Maximum zone-centre phonon frequency without LO shift, mean nearest-neighbour distance and minimum optical phonon frequency, computed for crystals of space group C2

So what's in the table: 12 crystals of space group C2, with maximum zone-centre phonon frequency without LO shift, mean nearest-neighbour distance and minimum optical phonon frequency for each, worked out using MACE-MPA-0+D3(BJ) in MACE.

```json
[
  {"crystal": "AuSbP2Se6", "max. phonon at Γ, no LO shift (cm⁻¹)": 424.5, "mean nearest-neighbour distance (Å)": 2.3091, "min. optical phonon at Γ (cm⁻¹)": -47},
  {"crystal": "LaScNb2O8", "max. phonon at Γ, no LO shift (cm⁻¹)": 777.1, "mean nearest-neighbour distance (Å)": 1.9754, "min. optical phonon at Γ (cm⁻¹)": 116},
  {"crystal": "Al2Ag2SeS3", "max. phonon at Γ, no LO shift (cm⁻¹)": 434.6, "mean nearest-neighbour distance (Å)": 2.3478, "min. optical phonon at Γ (cm⁻¹)": 23},
  {"crystal": "MgGe3O7", "max. phonon at Γ, no LO shift (cm⁻¹)": 856.6, "mean nearest-neighbour distance (Å)": 1.7898, "min. optical phonon at Γ (cm⁻¹)": -123},
  {"crystal": "LaScTa2O8", "max. phonon at Γ, no LO shift (cm⁻¹)": 781.5, "mean nearest-neighbour distance (Å)": 1.9791, "min. optical phonon at Γ (cm⁻¹)": 76},
  {"crystal": "ZrSi4GeO12", "max. phonon at Γ, no LO shift (cm⁻¹)": 1072.7, "mean nearest-neighbour distance (Å)": 1.6554, "min. optical phonon at Γ (cm⁻¹)": 52},
  {"crystal": "GeC3O8", "max. phonon at Γ, no LO shift (cm⁻¹)": 1150.8, "mean nearest-neighbour distance (Å)": 1.4090, "min. optical phonon at Γ (cm⁻¹)": 114},
  {"crystal": "In2Cu2TeS3", "max. phonon at Γ, no LO shift (cm⁻¹)": 300.4, "mean nearest-neighbour distance (Å)": 2.3810, "min. optical phonon at Γ (cm⁻¹)": 61},
  {"crystal": "CsCuH2O2", "max. phonon at Γ, no LO shift (cm⁻¹)": 3556.2, "mean nearest-neighbour distance (Å)": 1.4406, "min. optical phonon at Γ (cm⁻¹)": -102},
  {"crystal": "GeCO4", "max. phonon at Γ, no LO shift (cm⁻¹)": 1757.2, "mean nearest-neighbour distance (Å)": 1.4689, "min. optical phonon at Γ (cm⁻¹)": -35},
  {"crystal": "LaYTa2O8", "max. phonon at Γ, no LO shift (cm⁻¹)": 782.6, "mean nearest-neighbour distance (Å)": 1.9870, "min. optical phonon at Γ (cm⁻¹)": 104},
  {"crystal": "Hf2CO6", "max. phonon at Γ, no LO shift (cm⁻¹)": 960.4, "mean nearest-neighbour distance (Å)": 1.6248, "min. optical phonon at Γ (cm⁻¹)": 68}
]
```

Crystals with a higher maximum zone-centre phonon frequency without LO shift mostly have a smaller mean nearest-neighbour distance. It doesn't hold for LaYTa2O8 compared with LaScNb2O8. Its maximum zone-centre phonon frequency without LO shift is higher (782.6 cm⁻¹ against 777.1 cm⁻¹), yet its mean nearest-neighbour distance, at 1.9870 Å, is larger than that of LaScNb2O8, at 1.9754 Å. In2Cu2TeS3 has the largest mean nearest-neighbour distance here, 2.3810 Å. At the other end is GeC3O8, with 1.4090 Å.

In this table, a negative phonon frequency is how an imaginary frequency gets written down. If you see one, the structure isn't stable in this form.